Calculations with rev-vdW-DF2, run in VASP, supplied the lattice parameter a and density of the 9 crystals with the zinc-blende structure collected in the table below. One column stands apart: the mean atomic mass is read off the formula, not obtained from the calculations.

| crystal | a (Å) | density (g/cm³) | mean atomic mass (u) |
|---|---|---|---|
| HgTe | 6.596 | 7.596 | 164 |
| EuS | 6.436 | 4.585 | 92 |
| SmS | 6.415 | 4.588 | 91 |
| HgSe | 6.219 | 7.722 | 140 |
| GaSb | 6.175 | 5.402 | 96 |
| HgS | 5.956 | 7.314 | 116 |
| GaAs | 5.716 | 5.145 | 72 |
| BeTe | 5.648 | 5.037 | 68 |
| GaF | 5.619 | 3.321 | 44 |

Broadly speaking, a higher mean atomic mass goes hand in hand with a larger lattice parameter a in this table. Not every crystal follows suit. Although HgS exceeds SmS in mean atomic mass, with 116 u against 91 u, its lattice parameter a of 5.956 Å is smaller than that of SmS, which is 6.415 Å. The same kind of departure appears for HgSe and EuS. Here HgSe is the crystal with the higher mean atomic mass, at 140 u rather than 92 u, but its lattice parameter a, 6.219 Å, is smaller than the 6.436 Å of EuS.